Calculation of defect formation energy and maximum gap near the Fermi level for sodium vacancies

Listed below are the defect formation energy and maximum gap near the Fermi level of 6 sodium vacancies. All values were calculated at the r2SCAN level, with the unnamed plane-wave code used throughout.

```
crystal    crystal structure                                                defect  defect formation energy (eV)  max. gap near the Fermi level (eV)
Na2SO4                  Fddd                          Na vacancy, cell of 41 atoms                          5.19                                 6.0
NaI                rock salt                          Na vacancy, cell of 31 atoms                          4.08                                 4.5
Na2BrF                  R-3m                          Na vacancy, cell of 51 atoms                          3.78                                 4.0
Na3Ag2Cl5               Immm            Na vacancy (site 1 of 2), cell of 29 atoms                          3.90                                 2.8
Na3Bi                  Fm-3m  Na vacancy (next to 4 Bi and 4 Na), cell of 31 atoms                          0.05                                 0.3
Na2Cu4S3                C2/m           Na vacancy (13-fold site), cell of 35 atoms                          1.88                                 0.3
```

The maximum gap near the Fermi level and the defect formation energy are found to rise together in most cases. The Na vacancy in Na2BrF goes against this: its maximum gap near the Fermi level is larger than that of the Na vacancy in Na3Ag2Cl5 (4.0 eV against 2.8 eV), yet its defect formation energy is lower (3.78 eV against 3.90 eV). Neutral defects are considered, with energies referred to exchange of atoms with the pure elements.